Calculated work function and density of states near the Fermi level for films that contain tungsten

Below you will find work function and density of states near the Fermi level of 10 films that contain tungsten. The numbers come from rev-vdW-DF2 calculations run in CP2K. The geometries were taken as relaxed with PBE, a different method from the one used for these results.

| crystal | crystal structure | film | work function (eV) | DOS within 0.2 eV of the Fermi level (states/eV per atom) |
|---|---|---|---|---|
| NbWSi4(100) | C2/m | 16.1 Å | 4.432 | 0.5 |
| WSiGe(110) | I4mm | 6.9 Å | 4.639 | 0.7 |
| WMoN2(100) | Imm2 | 7.2 Å | 4.691 | 0.6 |
| TaW2N3(11-20) | P-6m2 | 7.3 Å | 4.752 | 0.4 |
| NbW2Mo(010) | Imm2 | 9.1 Å | 4.785 | 0.7 |
| TaWMo(11-20) | P3m1 | 9.1 Å | 4.925 | 0.7 |
| WMoSi4(110) | Cmme | 3.9 Å | 5.052 | 0.6 |
| WP2(010) | Cmc2_1 | 11.2 Å | 5.080 | 0.4 |
| WMoSi2Ge2(110) | C2/m | 12.2 Å | 5.112 | 0.5 |
| PtW(001) | Pmma | 15.0 Å | 5.420 | 0.8 |

There is no obvious pattern connecting density of states near the Fermi level with work function in the table. For work function, the range runs from 4.432 eV for NbWSi4(100) up to 5.420 eV for PtW(001).